## Table of lattice parameter a and density of states near the Fermi level for crystals with the rock-salt structure

We calculate the lattice parameter a and density of states near the Fermi level of 10 crystals with the rock-salt structure. We use r2SCAN and run the calculations in VASP. The table below shows the results. We list the mean atomic mass for comparison. It comes from the formula, not from the calculations.

| crystal | a (Å) | mean atomic mass (u) | DOS within 0.2 eV of the Fermi level (states/eV per atom) |
|---|---|---|---|
| BP | 4.32 | 20.89 | 0.4 |
| SnC | 4.75 | 65.36 | 0.4 |
| WP | 4.94 | 107.41 | 1.0 |
| CuSe | 5.10 | 71.26 | 0.5 |
| TiGe | 5.18 | 60.25 | 0.3 |
| ZrGe | 5.47 | 81.93 | 0.2 |
| InAu | 5.69 | 155.89 | 0.3 |
| AsTe | 5.90 | 101.26 | 0.5 |
| LuTe | 6.01 | 151.28 | 0.5 |
| TlSe | 6.01 | 141.68 | 0.6 |

The lattice parameter a and the mean atomic mass tend to rise together. A larger lattice parameter a usually goes with a higher mean atomic mass. An exception is TiGe against WP: TiGe has the larger lattice parameter a of the two (5.18 Å against 4.94 Å), yet its mean atomic mass of 60.25 u is lower than that of WP (107.41 u).